Calculated defect formation energy and maximum shift of a host atom for carbon interstitials

The table lists the defect formation energy and maximum shift of a host atom of 9 carbon interstitials, all calculated with MACE-MPA-0 in MACE.

| crystal | crystal structure | defect | defect formation energy (eV) | max. shift of a host atom (Å) |
|---|---|---|---|---|
| V | bcc | C interstitial, cell of 33 atoms | −0.4 | 0.4 |
| Ti3Ta3Al2C4 | P3m1 | C interstitial, cell of 49 atoms | 0.8 | 0.2 |
| Sb | R-3m | C interstitial, cell of 33 atoms | 3.2 | 0.6 |
| CoNi2S4 | spinel | C interstitial, cell of 29 atoms | 2.7 | 1.2 |
| Al2Pt | antifluorite | C interstitial, cell of 25 atoms | 2.8 | 0.4 |
| MgCO3 | R-3c | C interstitial, cell of 31 atoms | 5.3 | 0.7 |
| Zr3CN | R-3 | C interstitial, cell of 31 atoms | −1.1 | 0.1 |
| MoSi3C4 | P3m1 | C interstitial, cell of 33 atoms | 2.3 | 0.4 |
| MoSiC2 | P6_3mc | C interstitial, cell of 33 atoms | 2.3 | 0.5 |

Sort by maximum shift of a host atom and the defect formation energy mostly climbs along, though a few crystals step out of line. Compare the C interstitial in CoNi2S4 and the C interstitial in Sb. The maximum shift of a host atom of the C interstitial in CoNi2S4 is larger (1.2 Å against 0.6 Å), but its defect formation energy is lower (2.7 eV against 3.2 eV). The C interstitial in MgCO3 has the highest defect formation energy in the table, 5.3 eV, while the C interstitial in Zr3CN has the lowest, −1.1 eV.

These are neutral defects. The energies assume that atoms are exchanged with the pure elements.